Table of elastic constant C11 and longitudinal speed of sound for crystals that contain lanthanum

The table lists 14 crystals that contain lanthanum with their elastic constant C11 and longitudinal speed of sound. Every value comes from my PBEsol calculations in Quantum ESPRESSO 7.5.

```
crystal,C11 (GPa),longitudinal speed of sound (km/s)
LaIr2Si2 (I4/mmm),312.45,5.24
LaNbSiGeO8 (I-4m2),298.39,6.85
LaCo2Si2 (I4/mmm),246.88,6.04
LaPtSb (half-Heusler),167.76,3.81
KLaO2 (R-3m),166.53,5.06
La3AlN (Pm-3m),146.88,4.71
La3PbC (Pm-3m),132.81,3.97
LaAgF4 (R-3m),123.72,3.93
LaAlGe (I4_1md),114.96,5.08
La3AlC (Pm-3m),109.28,4.37
LaSn3 (Cu3Au type),93.84,3.72
NaLi2LaSb2 (P-3m1),92.15,4.19
LaHg (CsCl type),69.33,2.85
La3In (Cu3Au type),63.55,3.16
```

I get the highest longitudinal speed of sound for LaNbSiGeO8 (6.85 km/s) and the lowest longitudinal speed of sound for LaHg (2.85 km/s). I see a general trend: a higher elastic constant C11 usually comes with a higher longitudinal speed of sound. Compare LaPtSb with LaAlGe. The elastic constant C11 of LaPtSb is 167.76 GPa, that of LaAlGe 114.96 GPa, but the longitudinal speed of sound of LaPtSb, 3.81 km/s, is lower than that of LaAlGe, 5.08 km/s. The 3 crystals that contain silicon have a mean longitudinal speed of sound of 6.04 km/s. For the others it is 4.08 km/s.